The table below lists the maximum zone-centre phonon frequency without LO shift and density of 6 crystals that contain oxygen, all calculated with r2SCAN in VASP.

```
crystal	max. phonon at Γ, no LO shift (cm⁻¹)	density (g/cm³)
MgO (zinc blende)	516.14	2.828
LaTaO4 (P2/c)	794.25	7.691
PtO (P4_2/mmc)	643.62	13.522
BiO2 (C2/c)	661.57	9.328
NbGaO4 (P2/c)	826.96	5.894
AgBO2 (I-42d)	963.92	6.760
```

Of all the crystals in the table, PtO has the highest density, 13.522 g/cm³, and MgO the lowest, 2.828 g/cm³. No clear connection between the density and the maximum zone-centre phonon frequency without LO shift can be read from these values.